Calculated volume per atom and net spin moment per atom in crystals of space group Cmcm

Here 12 crystals of space group Cmcm are listed with volume per atom and net spin moment per atom. These values were calculated in the unnamed code with PBEsol. Some crystals in this set exist only on paper. Calculations of this kind cannot tell which ones can be made.

```
crystal    volume per atom (Å³)  net moment per atom (μB)
CsCuBrCl2                26.958                      0.20
ErAu                     23.279                      1.24
SrMnTeO                  22.369                      0.93
ThCrSe3                  21.600                      0.68
Fe4Se3F5                 15.695                      1.22
Fe4S3F5                  14.131                      1.24
MgVO3                    13.856                      0.20
YMn2GeC                  13.734                      0.52
CeGdCuO4                 12.653                      1.07
FeCo6Pt                  11.199                      1.59
Fe4O3F5                  10.936                      1.32
FeNiSi                   10.677                      0.60
```

Sorting the table by the net spin moment per atom does not bring the volumes per atom into any clear order. The mean net spin moment per atom is 1.19 μB for crystals that contain iron. There are 5 of them. The remaining crystals average 0.69 μB. The net spin moment per atom falls steadily along Fe4O3F5 1.32 μB, Fe4S3F5 1.24 μB, Fe4Se3F5 1.22 μB. In this series one element moves down its group.